Listed below are the maximum atomic spin moment and maximum gap near the Fermi level of 13 fluorine vacancies, as obtained from calculations at the PBEsol level with the unnamed code.

```
crystal,crystal structure,defect,max. spin moment of an atom (μB),max. gap near the Fermi level (eV)
LiF,rock salt,"F vacancy, cell of 53 atoms",0.017,5.9
Cs3RbF4,Pm-3m,"F vacancy (next to 4 Cs and 2 Rb), cell of 31 atoms",0.018,4.4
RbKAl2F8,Cmmm,"F vacancy (site 3 of 3), cell of 23 atoms",0.027,4.7
CaF2,fluorite,"F vacancy, cell of 23 atoms",0.030,5.4
LaH2F,P6/mmm,"F vacancy, cell of 31 atoms",0.045,1.4
LaOF,R-3m,"F vacancy, cell of 23 atoms",0.048,3.0
Cs2LiGaF6,P-3m1,"F vacancy, cell of 29 atoms",0.112,4.0
RbKAlAgF6,F-43m,"F vacancy, cell of 39 atoms",0.160,1.7
PH4F,P6_3mc,"F vacancy, cell of 35 atoms",0.350,2.6
BaCuF4,Cmc2_1,"F vacancy (site 3 of 4), cell of 23 atoms",0.587,2.3
CuGeF6,P-1,"F vacancy (site 2 of 3), cell of 31 atoms",0.646,1.8
K2MnF4,I4/mmm,"F vacancy (6-fold site), cell of 27 atoms",4.084,0.6
MnF2,P4_2/mnm,"F vacancy, cell of 23 atoms",4.137,0.6
```

An inverse relation between maximum atomic spin moment and maximum gap near the Fermi level is apparent. Crystals whose maximum atomic spin moment is larger generally have a smaller maximum gap near the Fermi level, though not in every case. An exception is the F vacancy in PH4F. Its maximum atomic spin moment (0.350 μB) is larger than that of the F vacancy in LaH2F (0.045 μB), yet its maximum gap near the Fermi level, 2.6 eV, is larger than the 1.4 eV of the F vacancy in LaH2F. The tendency is also not borne out by the F vacancy in CaF2 and the F vacancy in Cs3RbF4. In this case the crystal with the larger maximum atomic spin moment, the F vacancy in CaF2 at 0.030 μB versus 0.018 μB, has the larger maximum gap near the Fermi level, 5.4 eV against 4.4 eV. With a maximum atomic spin moment of 4.137 μB, the F vacancy in MnF2 stands at the top of the set. The F vacancy in LiF stands at the bottom, with 0.017 μB.